Computed minimum optical phonon frequency, minimum direct gap, elastic constant C44 and longitudinal speed of sound for crystals of three elements

Using PBE in the unnamed code, we computed the minimum optical phonon frequency, minimum direct gap, elastic constant C44 and longitudinal speed of sound of 13 crystals of three elements. The table summarizes what came out.

```
crystal  structure  min. optical phonon at Γ (cm⁻¹)  minimum direct gap (eV)  C44 (GPa)  longitudinal speed of sound (km/s)
SnSiO4         I-4                           115.99                    3.408      14.29                               3.555
WPbO4     I4_1/amd                            48.36                    3.780      14.92                               3.440
TiSn3S8       R-3m                           −64.07                    0.596      22.53                               4.215
Na3BiO4      I-42m                           135.35                    1.575      24.24                               3.822
Ga2HgS4        I-4                            52.23                    1.549      29.81                               3.719
AlIn2N3       P3m1                            48.96                    0.182      52.31                               6.199
Ge3TeS2      P-3m1                          −125.46                    0.186      59.31                               4.777
ScInO3         R32                           147.20                    3.015      65.02                               6.774
Mg2SnO4     spinel                           142.85                    1.938      95.14                               6.974
Hf2GeN4      I-42d                            72.26                    1.712      95.37                               5.200
AgPO3        Fd-3m                           −60.65                    0.447      95.75                               7.058
YInN2       P4/nmm                            89.21                    0.820     112.49                               6.433
Si5GeC4        I-4                           218.90                    1.048     176.05                               9.978
```

The elastic constant C44 spans a range from 14.29 GPa for SnSiO4 up to 176.05 GPa for Si5GeC4. The table shows a positive tendency between longitudinal speed of sound and elastic constant C44. A higher longitudinal speed of sound mostly comes with a higher elastic constant C44.

TiSn3S8 and Ga2HgS4 go against this tendency. The longitudinal speed of sound of TiSn3S8 (4.215 km/s) is higher than that of Ga2HgS4 (3.719 km/s), yet its elastic constant C44 (22.53 GPa) is lower than the elastic constant C44 of Ga2HgS4 (29.81 GPa). Group the rows into the 3 crystals that contain germanium and the rest. The first group has a mean elastic constant C44 of 110.24 GPa, the second a mean of 52.65 GPa.

The phonon frequencies are listed in the table. Where a value is negative, the frequency is in fact imaginary, and the structure is not stable in the form shown.